For 10 point defects in crystals that contain nickel, the table gives the defect formation energy, maximum shift of a host atom and outward shift of the neighbours as we calculate them with PET-OMat-S, using UPET 0.3.1.

```
crystal    crystal structure                                                                     defect  defect formation energy (eV)  max. shift of a host atom (Å)  mean outward shift of neighbours (Å)
YNiBi                  I-4m2  Y-on-Bi antisite, +2% biaxial strain in the (001) plane, cell of 24 atoms                          2.44                           0.07                                 −0.07
FeNi                    R-3m                                               Ni vacancy, cell of 31 atoms                          1.91                           0.04                                 −0.02
VNi2                    Immm                                               Ni vacancy, cell of 26 atoms                          2.04                           0.07                                 −0.02
Co5Ni4                I4/mmm                       Co vacancy (next to 6 Co and 6 Ni), cell of 26 atoms                          1.71                           0.02                                 −0.01
HfCoNiSi2              I-4m2                                               Hf vacancy, cell of 24 atoms                          3.64                           0.07                                  0.00
NiAsSe                 P2_13                                        Ni-on-As antisite, cell of 24 atoms                          1.44                           0.25                                  0.00
Sc2InNi2              P4/mbm                                               Ni vacancy, cell of 29 atoms                          0.87                           0.05                                  0.00
Fe6NiPt                Fm-3m                                        Fe-on-Ni antisite, cell of 32 atoms                          0.50                           0.01                                  0.01
Ni3IrSi4                  Pm                          Ir-on-Ni antisite (site 3 of 3), cell of 32 atoms                         −0.56                           0.13                                  0.05
FeNi6Sb               P4/mmm                                        Sb-on-Fe antisite, cell of 32 atoms                         −0.05                           0.07                                  0.07
```

The outward shift of the neighbours ranges from −0.07 Å for the Y-on-Bi antisite in YNiBi to 0.07 Å for the Sb-on-Fe antisite in FeNi6Sb. Crystals with a higher defect formation energy mostly have a smaller outward shift of the neighbours. The tendency does not hold for the Hf vacancy in HfCoNiSi2 and the Ni vacancy in FeNi. Although the Hf vacancy in HfCoNiSi2 has the higher defect formation energy of the two, 3.64 eV against 1.91 eV, its outward shift of the neighbours of 0.00 Å is larger than the −0.02 Å of the Ni vacancy in FeNi. Each defect is neutral, and its energy counts atoms exchanged with the pure elements.